Below are 12 point defects in crystals that contain cobalt with their density of states near the Fermi level and maximum atomic spin moment, each calculated with PBEsol using FLEUR. Geometries were relaxed with r2SCAN in a preceding step.

```
crystal,crystal structure,defect,DOS within 0.4 eV of the Fermi level (states/eV per atom),max. spin moment of an atom (μB)
MnCo2Si,Heusler,"Sb-doped, cell of 32 atoms",0.4,3.0
MnFeCo3Ni3,P4mm,16.7% Pd,1.2,2.9
CoCu2Ag,P3m1,25% Fe,0.7,2.9
FeCo2Ge,Heusler,25% Ni,0.9,2.8
MnGaCo2,Heusler,"Ni-doped, cell of 32 atoms",0.7,2.7
CoNiB,Ima2,25% Mn,0.9,2.6
CoNi3,Cu3Au type,"H interstitial, cell of 33 atoms",1.4,1.7
Co3CuN,Pm-3m,"B-doped, cell of 40 atoms",1.1,1.4
NbAlCo2,Heusler,"Ge-doped, cell of 32 atoms",0.5,1.1
Co2B,I4/mcm,25% P,1.1,0.9
TiAlCo2,Heusler,"Ge-doped, cell of 32 atoms",0.6,0.7
Al2CoRh,P4/mmm,25% Pd,0.4,0.4
```

There is no evident relation between density of states near the Fermi level and maximum atomic spin moment in these data. Mean density of states near the Fermi level: 1.2 states/eV per atom for the 3 crystals that contain nickel, 0.7 states/eV per atom for the rest.